# Results for films with (11-20) faces that contain phosphorus: surface energy and mean nearest-neighbour distance

For 9 films with (11-20) faces that contain phosphorus, the table gives the surface energy and mean nearest-neighbour distance as we calculate them with SevenNet-0, using SevenNet.

\begin{tabular}{lrrrr}
\hline
crystal & crystal structure & film & surface energy (J/m²) & mean nearest-neighbour distance (Å) \\
\hline
AlInSbP(11-20) & P3m1 & 8.5 Å & 0.283 & 2.52 \\
AlP(11-20) & NiAs type & 8.9 Å & 0.684 & 2.46 \\
In2SbP(11-20) & R3m & 8.8 Å & 0.322 & 2.65 \\
Ga2AsP(11-20) & P3m1 & 5.9 Å & 0.581 & 2.38 \\
GaInP2(11-20) & R-3m & 7.5 Å & 0.484 & 2.47 \\
AlGa2AsP2(11-20) & P3m1 & 5.9 Å & 0.698 & 2.36 \\
Al2GaInP4(11-20) & P3m1 & 3.9 Å & 0.542 & 2.34 \\
Ga3InP4(11-20) & P3m1 & 4.0 Å & 0.492 & 2.35 \\
Cs2TiPCl(11-20) & P-6m2 & 8.5 Å & -0.175 & 3.03 \\
\hline
\end{tabular}

As a tendency, the table pairs a larger mean nearest-neighbour distance with a lower surface energy. AlP(11-20) and Ga3InP4(11-20) go against this tendency: AlP(11-20) has the larger mean nearest-neighbour distance (2.46 Å against 2.35 Å), yet its surface energy is higher, 0.684 J/m² against 0.492 J/m². The 5 crystals that contain gallium have a mean surface energy of 0.559 J/m², the others one of 0.279 J/m². Of all entries, AlGa2AsP2(11-20) shows the highest surface energy (0.698 J/m²) and Cs2TiPCl(11-20) the lowest surface energy (−0.175 J/m²).